Formation energy and mean nearest-neighbour distance in crystals of space group Pmn2_1

The table below lists the formation energy and mean nearest-neighbour distance of 12 crystals of space group Pmn2_1, all calculated with LDA in GPAW 26.7.0.

| crystal | formation energy (eV/atom) | mean nearest-neighbour distance (Å) |
|---|---|---|
| InHO2 | -1.72 | 1.4263 |
| BeCdO2 | -1.98 | 1.7709 |
| Si2GeC | 0.16 | 2.0053 |
| GeSn2C | 0.55 | 2.2737 |
| GaAlP2 | -0.49 | 2.3490 |
| NiRuSiGe | -0.49 | 2.3505 |
| GePb2C | 0.95 | 2.3693 |
| WMoS4 | -0.89 | 2.3866 |
| NiPtGe2 | -0.43 | 2.3949 |
| Pd2GeSn | -0.54 | 2.5416 |
| In2SeS | -0.55 | 2.5559 |
| ZrHfAs4 | -0.90 | 2.6792 |

Sorting the crystals by formation energy reveals no consistent pattern in their mean nearest-neighbour distance. Of the crystals listed, 3 contain carbon. Their mean formation energy is 0.55 eV/atom, while the mean for all others is -0.89 eV/atom. The highest formation energy in the table belongs to GePb2C (0.95 eV/atom), while BeCdO2 has the lowest (-1.98 eV/atom).